Maximum shift of a host atom and outward shift of the neighbours of point defects in crystals that contain phosphorus, a worked exercise

We begin with a table of 11 point defects in crystals that contain phosphorus, giving the maximum shift of a host atom and outward shift of the neighbours of each as calculated with PBE+D3(BJ) in the program GPAW.

```
crystal      crystal structure                                                                         defect  max. shift of a host atom (Å)  mean outward shift of neighbours (Å)
AlGa2AsP2                 P3m1                     Al-on-Ga antisite (next to 3 As and 1 P), cell of 24 atoms                          0.015                                -0.013
Pd3P2S8                  P-3m1                                                    P vacancy, cell of 25 atoms                          1.553                                -0.461
GaAlP2                     R3m                                             P-on-Al antisite, cell of 28 atoms                          0.105                                 0.033
ZnPS3                     C2/m                                              S-on-P antisite, cell of 30 atoms                          0.197                                 0.094
Ga3As2P                   P3m1                                                    P vacancy, cell of 23 atoms                          0.681                                -0.203
GaP                zinc blende                                                    P vacancy, cell of 31 atoms                          0.227                                -0.227
Li2Mo6P3Cl3                 Pm                                     Mo vacancy (site 2 of 6), cell of 27 atoms                          0.593                                -0.101
Al2AsP                   P-4m2                                             P-on-As antisite, cell of 32 atoms                          0.064                                -0.064
P4Se3S3                     Cm                                      S vacancy (2-fold site), cell of 29 atoms                          0.188                                -0.075
As4P                        Cm                               P-on-As antisite (site 8 of 8), cell of 30 atoms                          0.087                                -0.073
WMoP2Cl2                  P3m1  Mo-on-W antisite, +2.25% biaxial strain in the (0001) plane, cell of 24 atoms                          0.015                                 0.000
```

Crystals with a larger maximum shift of a host atom tend, on the whole, to have a smaller outward shift of the neighbours. Compare the S-on-P antisite in ZnPS3 with the P-on-As antisite in Al2AsP: the S-on-P antisite in ZnPS3 has the larger maximum shift of a host atom, 0.197 Å as against 0.064 Å, and yet its outward shift of the neighbours (0.094 Å) is larger than that of the P-on-As antisite in Al2AsP (-0.064 Å). Averaged over the 3 crystals that contain sulfur, the maximum shift of a host atom comes to 0.646 Å, compared with 0.223 Å for the rest.